### Table of maximum shift of a host atom and outward shift of the neighbours for manganese vacancies in crystals that contain phosphorus

Calculations with PET-OMat-S in UPET gave the maximum shift of a host atom and outward shift of the neighbours of the 7 manganese vacancies in crystals that contain phosphorus listed here.

| crystal | crystal structure | defect | max. shift of a host atom (Å) | mean outward shift of neighbours (Å) |
|---|---|---|---|---|
| Mn2AsPS6 | – | Mn vacancy, sheet, cell of 29 atoms | 0.269 | 0.205 |
| MnPS3 | – | Mn vacancy, sheet, cell of 29 atoms | 0.154 | 0.105 |
| SrMn2P2 | P-3m1 | Mn vacancy, cell of 29 atoms | 0.139 | 0.080 |
| MnNiP | P-62m | Mn vacancy, cell of 26 atoms | 0.044 | -0.015 |
| MnPt5P | P4/mmm | Mn vacancy, cell of 27 atoms | 0.025 | -0.022 |
| Mn3P2 | C2/m | Mn vacancy (11-fold site), cell of 29 atoms | 0.122 | -0.033 |
| MnP | Pnma | Mn vacancy, cell of 31 atoms | 0.121 | -0.050 |

Of the crystals listed, the Mn vacancy in Mn2AsPS6 had the largest maximum shift of a host atom, 0.269 Å, and the Mn vacancy in MnPt5P had the smallest maximum shift of a host atom, 0.025 Å. Crystals with a larger maximum shift of a host atom tended to have a larger outward shift of the neighbours as well. Compared with the Mn vacancy in MnNiP, the Mn vacancy in Mn3P2 had a larger maximum shift of a host atom, 0.122 Å against 0.044 Å, but a smaller outward shift of the neighbours, -0.033 Å against -0.015 Å, contrary to the tendency.